Computed density and band gap of crystals that contain oxygen

For 17 crystals that contain oxygen, the density and band gap given here were computed at the LDA level using the unnamed plane-wave code.

| crystal | density (g/cm³) | band gap (eV) |
|---|---|---|
| BaSiO3 (cubic perovskite) | 6.8 | 1.99 |
| Bi2SeO2 (I4/mmm) | 9.9 | 0.48 |
| SiO2 (P3_221) | 2.7 | 5.83 |
| Ba2ScTiO6 (Fm-3m) | 5.9 | 0.00 |
| Ti3NbO8 (Cmmm) | 5.5 | 0.00 |
| BaRuO3 (cubic perovskite) | 7.8 | 0.00 |
| SiPbO3 (cubic perovskite) | 9.5 | 1.86 |
| NbGe3O8 (Cmmm) | 6.6 | 0.00 |
| Ba2ScZrO6 (Fm-3m) | 6.0 | 0.00 |
| NbSi3O8 (Cmmm) | 5.0 | 0.00 |
| MgO (rock salt) | 3.7 | 5.04 |
| GeO2 (rutile) | 6.3 | 1.91 |
| HfO2 (P4_2/nmc) | 11.0 | 4.48 |
| Ba2ScSnO6 (Fm-3m) | 6.5 | 0.00 |
| BaPbO3 (R3m) | 8.6 | 0.00 |
| BaNbO3 (cubic perovskite) | 7.0 | 0.00 |
| Ba2ScHfO6 (Fm-3m) | 7.1 | 0.00 |

The band gap and the density appear to be unrelated for the crystals considered here.